Crystals of space group I4_1/amd: computed density, band gap, effective electron mass and volume per atom

This memo covers 11 crystals of space group I4_1/amd. For each one the table gives density, band gap, effective electron mass and volume per atom, as calculated with r2SCAN in VASP.

```
crystal  density (g/cm³)  band gap (eV)  electron mass (mₑ)  volume per atom (Å³)
NaBiTe2             6.23            0.6                0.07                  32.5
YVS4                3.08            0.8                0.63                  24.1
LiInS2              4.08            1.4                0.48                  18.9
BaAg2O2             6.90            2.2                0.89                  18.5
LaVO4               4.62            3.4                1.24                  15.2
CaMoO4              3.70            4.2                1.21                  15.0
YSbO4               5.17            3.1                0.43                  14.7
CaCrO4              3.13            2.4                1.41                  13.8
CaHfN2              7.96            0.5                0.18                  12.9
HfCdN2             10.43            1.0                0.23                  12.7
CaZnO2              4.79            3.0                0.35                  11.9
```

Of all the crystals listed, HfCdN2 has the highest density (10.43 g/cm³) and YVS4 the lowest (3.08 g/cm³). Sorting by effective electron mass mostly sorts by density in reverse: crystals with a larger effective electron mass generally show a lower density. BaAg2O2 goes against this: its effective electron mass is larger than that of CaZnO2 (0.89 mₑ against 0.35 mₑ), yet its density is higher (6.90 g/cm³ against 4.79 g/cm³).